We calculate the density of states near the Fermi level, work function and surface energy of 8 films that contain silicon with PBEsol, using Quantum ESPRESSO 7.5, and collect the results below.

| crystal | crystal structure | film | DOS within 0.2 eV of the Fermi level (states/eV per atom) | work function (eV) | surface energy (J/m²) |
|---|---|---|---|---|---|
| W2MoSi6(100) | Fmmm | 4.5 Å | 0.58 | 4.598 | 2.5 |
| Ta2NbSi3Ge3(001) | C2 | 20.0 Å | 0.50 | 4.453 | 2.3 |
| TiSi2(100) | Cmcm | 7.0 Å | 0.59 | 4.344 | 2.2 |
| ZrTiSi4(010) | P-1 | 10.0 Å | 0.50 | 3.908 | 1.9 |
| NiPdSi2(110) | P2_1/m | 8.6 Å | 0.33 | 4.692 | 1.8 |
| NiPdSi(11-20) | P3m1 | 5.9 Å | 0.56 | 4.777 | 1.7 |
| TiSiGe(010) | C2/c | 4.2 Å | 0.77 | 4.573 | 1.7 |
| LaMnSi2(001) | Cmcm | 6.0 Å | 0.58 | 3.638 | 1.5 |

NiPdSi(11-20) tops the table in work function with 4.777 eV. LaMnSi2(001) sits at the bottom with 3.638 eV. The work function gives no useful indication of the density of states near the Fermi level here. W2MoSi6(100) and TiSiGe(010) have nearly the same work function, 4.598 eV and 4.573 eV, but clearly different densities of states near the Fermi level, 0.58 states/eV per atom and 0.77 states/eV per atom.